**The band gap and effective hole mass of single layers from calculation**

Each row of the table is one of 8 single layers. The columns give the band gap and effective hole mass. All entries were obtained with revTPSS in VASP. The calculations used structures relaxed earlier with PBEsol.

\begin{tabular}{lrr}
\hline
crystal & band gap (eV) & hole mass (mₑ) \\
\hline
Al2GaIn3Se6 & 2.19 & 2.9 \\
As2S3 & 2.16 & 0.6 \\
AlInSe2 & 2.12 & 3.1 \\
AlGa2In3Se6 & 2.09 & 2.7 \\
As4SeS5 & 2.02 & 0.5 \\
As4Se3S3 & 1.81 & 0.5 \\
As2Se2S & 1.70 & 0.4 \\
As2Se3 & 1.55 & 0.4 \\
\hline
\end{tabular}

Crystals with a larger band gap mostly have a larger effective hole mass as well. Al2GaIn3Se6 and AlInSe2 go against this tendency. Al2GaIn3Se6 has the larger band gap, 2.19 eV against 2.12 eV. Yet its effective hole mass is smaller, 2.9 mₑ against 3.1 mₑ.